Calculated here with PBEsol in FLEUR MaX-R8.1: densities of states near the Fermi level of 9 crystals of space group P6_3/mmc, one row per crystal. No relaxation was part of these runs. The structures had already been relaxed with PBE. Mean atomic mass comes from the chemical formula, not from the calculations.

```
crystal  mean atomic mass (u)  DOS within 0.2 eV of the Fermi level (states/eV per atom)
Zn3Cu                   64.92                                                      0.216
AlP                     28.98                                                      0.158
Ta2Sb                  161.22                                                      0.768
Ta2GaC                 110.91                                                      0.395
La3Al                  110.93                                                      1.218
ZnPb3                  171.74                                                      0.484
In                     114.82                                                      0.487
Ru3Re                  122.35                                                      0.720
HfNi3                   88.64                                                      0.251
```

Of all entries, La3Al comes out with the highest density of states near the Fermi level (1.218 states/eV per atom) and AlP with the lowest density of states near the Fermi level (0.158 states/eV per atom). Crystals with a higher mean atomic mass tend to have a higher density of states near the Fermi level as well, though not in every case. Compared with La3Al, ZnPb3 has a higher mean atomic mass, 171.74 u against 110.93 u, and nevertheless a lower density of states near the Fermi level, 0.484 states/eV per atom against 1.218 states/eV per atom. The mean atomic mass of Ta2GaC is 110.91 u, close to the 110.93 u of La3Al, yet the density of states near the Fermi level is 0.395 states/eV per atom for one and 1.218 states/eV per atom for the other.